Below you'll find maximum atomic spin moments of 16 crystals that contain manganese, as calculated with PBE in VASP. Before these runs, all structures were relaxed with PBEsol. Unlike the other columns, the mean atomic mass follows from the formula alone.

| crystal | mean atomic mass (u) | max. spin moment of an atom (μB) |
|---|---|---|
| NbMnB (Fmmm) | 52.88 | 1.0 |
| MnHg2Sn2 (Fmmm) | 138.71 | 1.1 |
| MnCoB (Fmmm) | 41.56 | 1.2 |
| Mn4Sn2CN (P-3m1) | 60.40 | 2.0 |
| MnFeCo (I4mm) | 56.57 | 2.4 |
| Sr2MnGeO6 (P-3m1) | 39.88 | 2.7 |
| MnFeSn (P6_3/mmc) | 76.50 | 2.7 |
| VMnSbAs (P3m1) | 75.64 | 2.8 |
| MnFe4Pd2Pt (Pmmm) | 85.78 | 3.1 |
| Mn3Zn2Ag (Cmmm) | 67.24 | 3.3 |
| Mn2Fe2Ni7Pt5 (P2) | 100.49 | 3.4 |
| Ba2Mn3As2O2 (I-4m2) | 69.04 | 3.9 |
| MnAu2SnS4 (I-42m) | 86.98 | 3.9 |
| Li2MnSnS4 (I-42m) | 39.47 | 4.2 |
| CaMnAsBr (Pmm2) | 62.46 | 4.3 |
| Mn3PtF8 (P-42m) | 42.66 | 4.5 |

There's no obvious connection between maximum atomic spin moment and mean atomic mass in these numbers. Mn3PtF8 has the largest maximum atomic spin moment here (4.5 μB), and NbMnB the smallest (1.0 μB).